Exercise: gap between filled and empty levels and maximum atomic spin moment for point defects in crystals that contain strontium

The table lists the gap between filled and empty levels and maximum atomic spin moment of 6 point defects in crystals that contain strontium. All values were calculated with DD-RSH-CAM in the unnamed code. Structure relaxation was done earlier, with r2SCAN.

| crystal | crystal structure | defect | gap between filled and empty levels (eV) | max. spin moment of an atom (μB) |
|---|---|---|---|---|
| SrN6 | Fddd | Si-doped, cell of 42 atoms | 3.17 | 0.3 |
| SrSiO3 | C2/c | Ga-doped, cell of 30 atoms | 3.75 | 0.8 |
| SrSnO3 | Imma | V-doped, cell of 30 atoms | 5.51 | 0.9 |
| Sr3V2O8 | R-3m | 8.33% In | 2.40 | 0.3 |
| Sr4SnO6 | R-3c | Sr vacancy (6-fold site), cell of 43 atoms | 0.34 | 0.3 |
| Sr2NbAlO6 | Fm-3m | Zn-doped, cell of 40 atoms | 0.00 | 0.2 |

The gap between filled and empty levels and the maximum atomic spin moment mostly rise together. A crystal with a larger gap between filled and empty levels usually has a larger maximum atomic spin moment. V-doped SrSnO3 has the largest gap between filled and empty levels in the table, 5.51 eV. The smallest gap between filled and empty levels belongs to Zn-doped Sr2NbAlO6, with 0.00 eV.